Results for crystals of space group P3_121: lattice parameter c and volume per atom

The table below lists lattice parameter c and volume per atom for 8 crystals of space group P3_121, all calculated with PBEsol in CP2K.

\begin{tabular}{lrr}
\hline
crystal & c (Å) & volume per atom (Å³) \\
\hline
Te & 5.992 & 33.11 \\
HfO2 & 6.708 & 24.06 \\
Se & 5.164 & 24.01 \\
S & 4.434 & 23.39 \\
TiO2 & 6.275 & 19.64 \\
SnO2 & 6.285 & 16.50 \\
GeO2 & 5.735 & 13.80 \\
SiO2 & 5.393 & 12.30 \\
\hline
\end{tabular}

- We could not find any clear link between volume per atom and lattice parameter c in these results.
- The volume per atom hardly differs between HfO2 (24.06 Å³) and Se (24.01 Å³), while the lattice parameter c clearly does (6.708 Å and 5.164 Å).
- In SiO2 12.30 Å³, GeO2 13.80 Å³, SnO2 16.50 Å³, where only one element changes down a group, the volume per atom increases step by step.